This table holds calculated effective electron mass and minimum direct gap for 11 sheets that contain arsenic. The calculations used PBEsol as implemented in GPAW 26.7.0.

| crystal | electron mass (mₑ) | minimum direct gap (eV) |
|---|---|---|
| AsCl3 | 0.646 | 3.171 |
| As4Se5S | 0.105 | 1.084 |
| As2Te2S | 0.085 | 0.751 |
| Sb2As2Te2SeS3 | 0.248 | 0.826 |
| Sb2AsPS8 | 0.416 | 0.989 |
| Bi2SbAsTe3Se3 | 0.097 | 0.955 |
| Ta2BiAsS4O4 | 0.531 | 2.199 |
| BiAs5Te7Se2 | 0.091 | 0.590 |
| BiSbAs2Te3Se3 | 0.095 | 0.796 |
| BiAs3Te3Se3 | 0.091 | 0.812 |
| Sb2AsPO8 | 0.715 | 3.436 |

Where the minimum direct gap is larger, the effective electron mass is usually larger too. One case against the trend: for As4Se5S the minimum direct gap is 1.084 eV and the effective electron mass is 0.105 mₑ, for Sb2As2Te2SeS3 the minimum direct gap is 0.826 eV and the effective electron mass is 0.248 mₑ. The larger minimum direct gap here comes with the smaller effective electron mass.